Formation energy, volume per atom and density of crystals of space group Cm

The following table contains calculated values of the formation energy, volume per atom and density for 10 crystals of space group Cm. The calculations were carried out in the unnamed code with rVV10. Unlike the other columns, the mean atomic mass was not calculated but derived from the formula.

| crystal | formation energy (eV/atom) | volume per atom (Å³) | density (g/cm³) | mean atomic mass (u) |
|---|---|---|---|---|
| GePb3O4 | -1.214 | 18.444 | 8.533 | 94.8 |
| CuSnO2 | -0.930 | 15.435 | 5.763 | 53.6 |
| AlGa2In3Se3S3 | -0.600 | 26.378 | 4.428 | 70.3 |
| Ga3BiTe2Se4 | -0.342 | 28.853 | 5.693 | 98.9 |
| Ge3Sn3Te3SeS2 | -0.322 | 28.402 | 5.359 | 91.7 |
| Al2Ga4As3I3 | -0.298 | 29.300 | 4.431 | 78.2 |
| NbMoTe4 | -0.272 | 27.056 | 7.153 | 116.5 |
| W4Te5Se3 | -0.139 | 24.748 | 9.004 | 134.2 |
| Sb4Te5Se | -0.088 | 33.294 | 6.005 | 120.4 |
| Sb3As | 0.052 | 31.171 | 5.862 | 110.1 |

A higher mean atomic mass tends to go with a higher formation energy in this table. GePb3O4 and AlGa2In3Se3S3 run against this tendency. Although GePb3O4 has the higher mean atomic mass (94.8 u, compared with 70.3 u for AlGa2In3Se3S3), its formation energy of -1.214 eV/atom is lower than the -0.600 eV/atom of AlGa2In3Se3S3. A further exception is given by Ga3BiTe2Se4 and Al2Ga4As3I3. The higher mean atomic mass is found for Ga3BiTe2Se4 (98.9 u against 78.2 u), yet its formation energy (-0.342 eV/atom) is lower than that of Al2Ga4As3I3 (-0.298 eV/atom). Taken together, the 5 crystals that contain tellurium give a mean formation energy of -0.233 eV/atom, the remaining ones a mean of -0.598 eV/atom. Sb3As is found to have the highest formation energy in the table (0.052 eV/atom), while GePb3O4 has the lowest (-1.214 eV/atom).